**Calculated mean nearest-neighbour distance and density for crystals that contain phosphorus**

Using SIESTA 5.4.2 with PBEsol+D3, the mean nearest-neighbour distance and density of 12 crystals that contain phosphorus were calculated, and they are listed in the following table. The column for mean atomic mass follows from the formula of each crystal and does not depend on the calculations.

| crystal | structure | mean nearest-neighbour distance (Å) | mean atomic mass (u) | density (g/cm³) |
|---|---|---|---|---|
| BaLi2MgP2O8 | P-3 | 1.742 | 26.10 | 4.0 |
| GaBP2 | P3m1 | 2.081 | 35.62 | 3.8 |
| Al2BP3 | P3m1 | 2.170 | 26.28 | 2.5 |
| KAg2PS4 | I-42m | 2.321 | 51.76 | 4.1 |
| Ga3AsP2 | Imm2 | 2.370 | 57.67 | 4.6 |
| Ga4AsP3 | P-43m | 2.372 | 55.84 | 4.5 |
| Al4AsP3 | P-43m | 2.384 | 34.47 | 2.7 |
| Ga3SbP2 | Imm2 | 2.399 | 65.48 | 4.8 |
| GaInSbP | I-4m2 | 2.529 | 84.32 | 5.2 |
| In4AsP3 | P-43m | 2.561 | 78.39 | 5.0 |
| In5As2P3 | R3m | 2.569 | 81.69 | 5.1 |
| P2Te3 | C2/m | 2.770 | 88.95 | 5.9 |

P2Te3 has the largest mean nearest-neighbour distance in the table, 2.770 Å, and BaLi2MgP2O8 has the smallest, 1.742 Å. As a tendency, the mean nearest-neighbour distance increases with the mean atomic mass, so crystals with a higher mean atomic mass mostly show a larger mean nearest-neighbour distance. Compared with Al4AsP3, KAg2PS4 has a higher mean atomic mass (51.76 u against 34.47 u) but a smaller mean nearest-neighbour distance (2.321 Å against 2.384 Å), which runs against the trend. The series Al4AsP3 2.384 Å, Ga4AsP3 2.372 Å, In4AsP3 2.561 Å differs in only one element, taken further down the same group each time, but the mean nearest-neighbour distance does not follow a single direction. Calculations of this kind cannot tell whether every crystal in this list can actually be made. Some are known only on paper.